The table lists band gaps for 11 crystals that contain arsenic, calculated with RPBE in GPAW 26.7.0. Structural relaxation preceded these calculations and was done with r2SCAN. The mean atomic mass is not a calculated result but follows from the formula.

| crystal | mean atomic mass (u) | band gap (eV) |
|---|---|---|
| Al3InAs2P2 (P1) | 50.94 | 1.58 |
| Al2GaAs3 (Imm2) | 58.08 | 1.57 |
| Al5In3As4P4 (P1) | 56.43 | 1.55 |
| Al3Sb2As (Imm2) | 66.56 | 1.14 |
| Al3Sb2As (Cm) | 66.56 | 0.87 |
| BeSnAs2 (I-42d) | 69.39 | 0.83 |
| GaAs (wurtzite) | 72.32 | 0.62 |
| AlGaIn2As4 (P-4m2) | 78.25 | 0.40 |
| AlGa2SbAs2 (Pm) | 73.01 | 0.35 |
| AlGaIn4As6 (Cm) | 83.79 | 0.15 |
| In3SbAsP (Cm) | 95.35 | 0.00 |

The largest band gap is found for Al3InAs2P2 and the smallest band gap for In3SbAsP, at 1.58 eV and 0.00 eV. In most cases, the mean atomic mass decreases as the band gap increases. An exception: the band gap of Al2GaAs3 is larger than that of Al5In3As4P4 (1.57 eV against 1.55 eV), whereas its mean atomic mass is higher (58.08 u against 56.43 u). With RPBE, calculated band gaps usually come out smaller than measured ones.